### Electron affinity, ionisation energy and band gap of sheets that contain lead

The table contains 8 sheets that contain lead together with their electron affinity, ionisation energy and band gap, which were calculated with r2SCAN in VASP. For the geometry, structures that had previously been relaxed with rev-vdW-DF2 were used.

```
crystal,form,electron affinity (eV),ionisation energy (eV),band gap (eV)
PbBr2,"turned 180°, Br over Pb",4.1,7.26,3.146
PbSeO3,single layer,2.0,6.22,4.182
Pb3SO6,single layer,3.1,6.23,3.151
PbCl2,"parallel, Cl over Pb",4.1,7.61,3.483
PbSe,3 layers,3.3,4.59,1.330
SnPbO2,single layer,1.9,4.86,2.966
PbSb2Te4,2 layers,4.3,4.82,0.532
PbO,single layer,1.7,4.82,3.118
```

When the crystals were compared, those with a higher ionisation energy mostly also had a larger band gap. PbBr2 and PbSeO3 went against this. With 7.26 eV, PbBr2 had a higher ionisation energy than PbSeO3, which had 6.22 eV. Even so, the band gap of PbBr2, 3.146 eV, was smaller than that of PbSeO3, 4.182 eV. The 4 crystals that contain oxygen had a mean band gap of 3.354 eV, while the mean for the remaining crystals was 2.123 eV.